## Table of estimated Vickers hardness, bulk modulus and elastic constant C44 for crystals that contain indium

Calculated estimated Vickers hardness, bulk modulus and elastic constant C44 (method rev-vdW-DF2, code CP2K) are tabulated for 6 crystals that contain indium.

| crystal | estimated Vickers hardness (GPa) | bulk modulus (GPa) | C44 (GPa) |
|---|---|---|---|
| InSb (zinc blende) | 2.63 | 37.11 | 22.4 |
| InAs (zinc blende) | 3.56 | 49.33 | 31.5 |
| In3AsP2 (I-4m2) | 4.09 | 56.24 | 35.9 |
| In2BP3 (I-4m2) | 5.60 | 77.97 | 41.5 |
| InN (wurtzite) | 7.66 | 123.43 | 44.4 |
| GaInN2 (P-4m2) | 10.44 | 144.34 | 98.7 |

GaInN2 marks the upper end of the estimated Vickers hardness range with 10.44 GPa, and InSb the lower end with 2.63 GPa. The ranking by estimated Vickers hardness and the ranking by bulk modulus are identical, without exception.